Mean nearest-neighbour distance and minimum direct gap of films that contain lithium

This table covers 8 films that contain lithium. It gives their mean nearest-neighbour distance and minimum direct gap, calculated with PBE. The program was VASP 6.6.1.

| crystal | crystal structure | film | mean nearest-neighbour distance (Å) | minimum direct gap (eV) |
|---|---|---|---|---|
| Li2SO4(100) | P2_1/c | 8.1 Å | 1.614 | 5.833 |
| LiC(100) | Immm | 5.4 Å | 1.710 | 3.387 |
| LiAlO2(11-20) | R-3m | 7.1 Å | 1.879 | 3.252 |
| LiAgF2(110) | I-42d | 7.3 Å | 1.916 | 2.125 |
| LiTaO3(0001) | R-3 | 14.5 Å | 1.961 | 4.430 |
| Li2O(111) | antifluorite | 16.0 Å | 2.000 | 2.963 |
| Li2AgBr3(010) | C2/m | 18.0 Å | 2.691 | 2.451 |
| Li4Cu2Te3(111) | – | 11 Å, Cu at the surface | 2.741 | 0.924 |

Li4Cu2Te3(111) has the largest mean nearest-neighbour distance in the table, 2.741 Å. Li2SO4(100) has the smallest mean nearest-neighbour distance, 1.614 Å. The mean nearest-neighbour distance and the minimum direct gap tend to move in opposite directions. A larger mean nearest-neighbour distance usually comes with a smaller minimum direct gap. Not every pair fits. For LiTaO3(0001) the mean nearest-neighbour distance is 1.961 Å and the minimum direct gap is 4.430 eV. For LiAlO2(11-20) they are 1.879 Å and 3.252 eV. The minimum direct gap of LiTaO3(0001) is larger, although its mean nearest-neighbour distance is larger. The tendency also fails for Li2O(111) compared with LiAgF2(110). Li2O(111) has the larger mean nearest-neighbour distance (2.000 Å against 1.916 Å). Its minimum direct gap is nevertheless larger (2.963 eV against 2.125 eV).